Calculated values of the mean nearest-neighbour distance, degree of spin polarisation near the Fermi level and maximum atomic spin moment are given below for 10 crystals that contain iron. They were obtained with PBE, using Quantum ESPRESSO.

```
crystal                    mean nearest-neighbour distance (Å)  degree of spin polarisation (%)  max. spin moment of an atom (μB)
FePd3 (Pmmn)                                            2.7301                            46.72                               3.3
Fe2Ni3Au3 (P-4m2)                                       2.6428                            75.06                               3.1
FeNiPdIr (Pmmm)                                         2.6202                             5.55                               3.1
Fe5Co3Pt2 (R-3m)                                        2.4584                            74.44                               2.9
FeNi6Pt (P4/mmm)                                        2.5050                            68.89                               2.9
ZnCdFeNi (Pmm2)                                         2.6276                            50.44                               2.7
FePtB (Fmmm)                                            2.2901                            40.08                               2.5
LaFeS3 (cubic perovskite)                               2.4842                            68.66                               2.4
MnFe5Co (Cm)                                            2.4484                            40.89                               2.4
FeCoB2 (Pmc2_1)                                         1.9584                            62.94                               1.1
```

A tendency is seen for the mean nearest-neighbour distance to increase with the maximum atomic spin moment: crystals with a larger maximum atomic spin moment mostly show a larger mean nearest-neighbour distance. An exception is provided by Fe5Co3Pt2 and ZnCdFeNi. The maximum atomic spin moment is larger for Fe5Co3Pt2, at 2.9 μB compared with 2.7 μB, yet the mean nearest-neighbour distance of Fe5Co3Pt2 is smaller, at 2.4584 Å compared with 2.6276 Å.